Results for cadmium-doped crystals that contain silver: change in volume per atom, substitution energy and distance to the site's neighbours

Below you find the change in volume per atom, substitution energy and distance to the site's neighbours for 9 cadmium-doped crystals that contain silver. The numbers are calculated values. We used HSE06 in the unnamed plane-wave code.

| crystal | crystal structure | defect | change in volume (%) | substitution energy (eV) | mean distance to neighbours (Å) |
|---|---|---|---|---|---|
| Ag3Pt | Cu3Au type | Cd-doped, cell of 32 atoms | 0.276 | −0.854 | 2.887 |
| Ag2HgSnTe2Se2 | Fmm2 | Cd-doped, cell of 32 atoms | −0.072 | −0.739 | 2.781 |
| ZrAg5 | P4/mmm | Cd-doped, cell of 24 atoms | 0.600 | −0.243 | 3.007 |
| TiAg | P4/nmm | Cd-doped, cell of 32 atoms | 0.475 | −0.084 | 2.956 |
| ZnAg2I4 | Pmn2_1 | Cd-doped, cell of 28 atoms | 1.353 | 0.026 | 2.811 |
| In2Ag | I4/mcm | Cd-doped, cell of 24 atoms | 1.436 | 0.279 | 3.015 |
| GaInCuAgSe4 | I-4 | Cd-doped, cell of 32 atoms | 3.165 | 0.630 | 2.657 |
| ZnAg2SiO4 | Pc | Cd-doped, cell of 32 atoms | 2.214 | 1.121 | 2.154 |
| AlAgTe2 | I-42d | Cd-doped, cell of 32 atoms | 1.012 | 1.278 | 2.806 |

Cd-doped GaInCuAgSe4 has the largest change in volume per atom in the table, at 3.165 %. Cd-doped Ag2HgSnTe2Se2 has the smallest change in volume per atom, at −0.072 %. Compare the change in volume per atom with the substitution energy. On the whole, a larger change in volume per atom comes with a higher substitution energy. The tendency does not always hold. For Cd-doped In2Ag the change in volume per atom is 1.436 %, for Cd-doped AlAgTe2 it is 1.012 %. The substitution energy of Cd-doped In2Ag is 0.279 eV, which is lower than the 1.278 eV of Cd-doped AlAgTe2. Each defect is neutral. Its energy is counted for atoms exchanged with the pure elements.